Point defects in crystals that contain tellurium compared by distance to the site's neighbours and change in volume per atom

For 8 point defects in crystals that contain tellurium, the table gives the distance to the site's neighbours and change in volume per atom as calculated with rev-vdW-DF2 in CP2K.

| crystal | crystal structure | defect | mean distance to neighbours (Å) | change in volume (%) |
|---|---|---|---|---|
| ZrMoTe4 | P-6m2 | 25% Br | 2.7237 | -2.3 |
| WMoTe4 | P-3m1 | 12.5% P | 2.4461 | -4.0 |
| Sn4PbTe4S | I4/mmm | 25% Sb | 3.1852 | 0.3 |
| TiPtTe2Se2 | Pm | P-doped, cell of 24 atoms | 2.4512 | -3.1 |
| PdPtTe2 | R3m | 7.14% As | 2.4749 | -1.2 |
| GaAgTe2 | I-42d | 25% Hg | 2.8490 | 2.1 |
| HfTeSe | P-6m2 | 12.5% Ta | 2.8322 | -1.4 |
| HfTe2 | CdI2 type | 11.1% Lu | 2.9766 | 0.9 |

Where the change in volume per atom is larger, the distance to the site's neighbours tends to be larger too. The tendency fails for GaAgTe2 with 25% Hg against Sn4PbTe4S with 25% Sb: the change in volume per atom of GaAgTe2 with 25% Hg is larger (2.1 % versus 0.3 %), and still its distance to the site's neighbours is smaller (2.8490 Å versus 3.1852 Å).